# Crystals of space group Cmmm that contain oxygen, computed density, Young's modulus, mean nearest-neighbour distance and maximum zone-centre phonon frequency without LO shift

Calculations with MACE-MPA-0 in MACE gave density, Young's modulus, mean nearest-neighbour distance and maximum zone-centre phonon frequency without LO shift for 14 crystals of space group Cmmm that contain oxygen. The results are listed below.

| crystal | density (g/cm³) | Young's modulus (GPa) | mean nearest-neighbour distance (Å) | max. phonon at Γ, no LO shift (cm⁻¹) |
|---|---|---|---|---|
| CoCuO4 | 5.426 | 88 | 1.86 | 578.6 |
| GeSnS2O2 | 4.888 | 93 | 2.18 | 529.1 |
| Ba4TiRuO8 | 6.165 | 122 | 2.24 | 635.2 |
| HfTiS2O2 | 5.668 | 130 | 2.19 | 601.2 |
| MgBi2O6 | 7.308 | 133 | 2.12 | 616.5 |
| Mg3HgO4 | 6.367 | 135 | 2.15 | 555.5 |
| Ba2YNi4O8 | 5.769 | 140 | 2.08 | 544.8 |
| CaPt3O6 | 9.745 | 170 | 2.05 | 578.4 |
| NbIr2RuO8 | 8.575 | 176 | 2.00 | 690.7 |
| TaNiO4 | 7.295 | 189 | 1.98 | 697.5 |
| Zr3GeO8 | 5.290 | 218 | 2.01 | 737.2 |
| Zr2Sn3O10 | 5.976 | 219 | 2.10 | 715.5 |
| Hf2Sn3O10 | 7.641 | 234 | 2.09 | 730.2 |
| W2TeO9 | 5.740 | 241 | 1.93 | 912.8 |

The maximum zone-centre phonon frequency without LO shift is highest for W2TeO9 (912.8 cm⁻¹) and lowest for GeSnS2O2 (529.1 cm⁻¹). Sorted by maximum zone-centre phonon frequency without LO shift, the crystals show a mostly rising Young's modulus. A crystal with a higher maximum zone-centre phonon frequency without LO shift usually has a higher Young's modulus. Ba4TiRuO8 and Ba2YNi4O8 break the trend. The maximum zone-centre phonon frequency without LO shift is higher for Ba4TiRuO8 (635.2 cm⁻¹) than for Ba2YNi4O8 (544.8 cm⁻¹). The Young's modulus is lower for Ba4TiRuO8 (122 GPa) than for Ba2YNi4O8 (140 GPa). MgBi2O6 and CaPt3O6 form a further exception. MgBi2O6 has the higher maximum zone-centre phonon frequency without LO shift (616.5 cm⁻¹, with 578.4 cm⁻¹ for CaPt3O6). Its Young's modulus is nevertheless lower (133 GPa, with 170 GPa for CaPt3O6). CoCuO4 and CaPt3O6 have nearly the same maximum zone-centre phonon frequency without LO shift, 578.6 cm⁻¹ and 578.4 cm⁻¹. Their Young's modulus differs clearly: 88 GPa against 170 GPa. These calculations do not show whether all of these crystals can be made. Some exist only on paper.